For 11 crystals that contain scandium, we compute the density and minimum direct gap with PBEsol, using VASP 6.6.1, and collect the results in the table below. Unlike the other columns, the mean atomic mass is not a calculated result but follows from the formula.

| crystal | structure | mean atomic mass (u) | density (g/cm³) | minimum direct gap (eV) |
|---|---|---|---|---|
| Sc3In5N8 | P222 | 51.3 | 5.68 | 1.30 |
| ScAgTeS | I2_12_12_1 | 78.1 | 4.74 | 1.32 |
| YSc3AlN5 | Cm | 32.1 | 4.70 | 0.84 |
| LiScF4 | R-3m | 21.3 | 3.22 | 6.00 |
| K2NaScF6 | Fm-3m | 26.0 | 2.85 | 6.87 |
| Cs2KScI6 | Fm-3m | 111.1 | 4.02 | 2.37 |
| CsScI4 | Cmmm | 114.2 | 3.91 | 1.59 |
| Y3Sc2BN6 | Cm | 37.6 | 4.92 | 0.56 |
| MgSc2In2CdO8 | Pm | 41.7 | 5.28 | 1.78 |
| Sc2Al2GaP5 | Imm2 | 36.8 | 2.76 | 1.06 |
| ScBiO3 | P4mm | 60.4 | 7.04 | 2.24 |

The largest minimum direct gap we find is that of K2NaScF6, 6.87 eV, and the smallest minimum direct gap is that of Y3Sc2BN6, 0.56 eV. We find no clear connection between the minimum direct gap and the density of these crystals. The mean minimum direct gap is 0.90 eV for the 3 crystals that contain nitrogen, compared with 2.90 eV for the rest of the table.